## Table of mean nearest-neighbour distance and density for a set of crystals of space group Imm2

Using GPAW with r2SCAN, we computed the mean nearest-neighbour distance and density for a set of 13 crystals of space group Imm2, listed in the table that follows. The mean atomic mass in the table is not a calculated result but follows directly from each formula.

<table>
<tr><th>crystal</th><th>mean atomic mass (u)</th><th>mean nearest-neighbour distance (Å)</th><th>density (g/cm³)</th></tr>
<tr><td>PtRu3</td><td>124.6</td><td>2.655</td><td>14.778</td></tr>
<tr><td>Pd3Rh5W</td><td>113.1</td><td>2.677</td><td>13.041</td></tr>
<tr><td>Ta2W2Si7Ge</td><td>83.2</td><td>2.648</td><td>9.737</td></tr>
<tr><td>ZrHf2Ti2N5</td><td>61.4</td><td>2.204</td><td>9.295</td></tr>
<tr><td>HfTiSn2O8</td><td>49.3</td><td>2.006</td><td>6.946</td></tr>
<tr><td>GeSn5C4</td><td>71.4</td><td>2.233</td><td>6.580</td></tr>
<tr><td>Ge3C</td><td>57.5</td><td>2.025</td><td>5.603</td></tr>
<tr><td>Si2GeSnC2</td><td>45.3</td><td>2.049</td><td>5.063</td></tr>
<tr><td>Si2Ge2SnC</td><td>55.4</td><td>2.121</td><td>4.804</td></tr>
<tr><td>SiGe3</td><td>61.5</td><td>2.414</td><td>4.614</td></tr>
<tr><td>ZrSi2Ge2C</td><td>50.8</td><td>2.114</td><td>4.347</td></tr>
<tr><td>Al2InAs2P</td><td>58.3</td><td>2.456</td><td>4.069</td></tr>
<tr><td>Si2Sn</td><td>58.3</td><td>2.440</td><td>3.937</td></tr>
</table>

Sorting the table by mean nearest-neighbour distance shows that the mean atomic mass mostly increases along with it, in the sense that a larger mean nearest-neighbour distance tends to go with a higher mean atomic mass. Not every crystal fits, though. Al2InAs2P has a mean nearest-neighbour distance of 2.456 Å against 2.233 Å for GeSn5C4, but its mean atomic mass, at 58.3 u, is lower than the 71.4 u of GeSn5C4.

PtRu3 and Ta2W2Si7Ge have nearly the same mean nearest-neighbour distance (2.655 Å and 2.648 Å), but their values of mean atomic mass differ clearly: 124.6 u against 83.2 u. Pd3Rh5W stands out with the largest mean nearest-neighbour distance in the table (2.677 Å), and HfTiSn2O8 has the smallest mean nearest-neighbour distance (2.006 Å).